**Computed density and bulk modulus of crystals of space group Pc**

This table gives the density and bulk modulus of 10 crystals of space group Pc. Every value was computed with PET-OMAD-S using UPET.

| crystal | density (g/cm³) | bulk modulus (GPa) |
|---|---|---|
| MgCdSeS | 4.1 | 52.70 |
| ZnSe2C2 | 5.4 | 68.22 |
| Zn2SiSnN4 | 5.9 | 166.02 |
| Cd2Sn2AsP3 | 5.1 | 58.84 |
| Zn2Cd4Se3S3 | 5.2 | 58.25 |
| Os2P2NCl | 9.9 | 198.72 |
| La2ZnPd2Sn | 8.1 | 67.40 |
| PdPtSiGe | 10.9 | 156.10 |
| Ta2AsP | 11.9 | 192.44 |
| AlGaSbAs | 4.7 | 55.94 |

As a rule, though not always, the entries with a higher bulk modulus also show a higher density. ZnSe2C2 and La2ZnPd2Sn run against this tendency: ZnSe2C2 has the higher bulk modulus of the two (68.22 GPa against 67.40 GPa), yet its density is lower (5.4 g/cm³ against 8.1 g/cm³). The 3 crystals that contain cadmium have a mean bulk modulus of 56.60 GPa, the others one of 129.26 GPa.